The table below lists lattice parameter b, mean nearest-neighbour distance and formation energy for 10 crystals of space group Pm that contain sulfur, all calculated with PBE+D3(BJ) in GPAW.

```
crystal,b (Å),mean nearest-neighbour distance (Å),formation energy (eV/atom)
TaMoS4,3.2344,2.4212,-1.097
HfWSe2S2,3.3509,2.4952,-0.933
NbW3Se4S4,3.2535,2.4535,-0.824
NbW2MoSe5S3,3.2668,2.4624,-0.798
NbW3Se6S2,3.2796,2.4991,-0.718
TaInSe2S2,3.6134,2.5240,-0.671
BiSb3S4Br4,3.9564,2.6843,-0.662
NbRe3Se4S4,3.1578,2.4347,-0.608
W4Te3S5,3.2756,2.4884,-0.578
PdPtTe2S2,3.8242,2.5293,-0.371
```

In most cases a larger mean nearest-neighbour distance goes along with a larger lattice parameter b. The trend breaks for NbW3Se6S2 and HfWSe2S2. With 2.4991 Å against 2.4952 Å, the mean nearest-neighbour distance of NbW3Se6S2 is larger, while its lattice parameter b of 3.2796 Å is smaller than the 3.3509 Å of HfWSe2S2.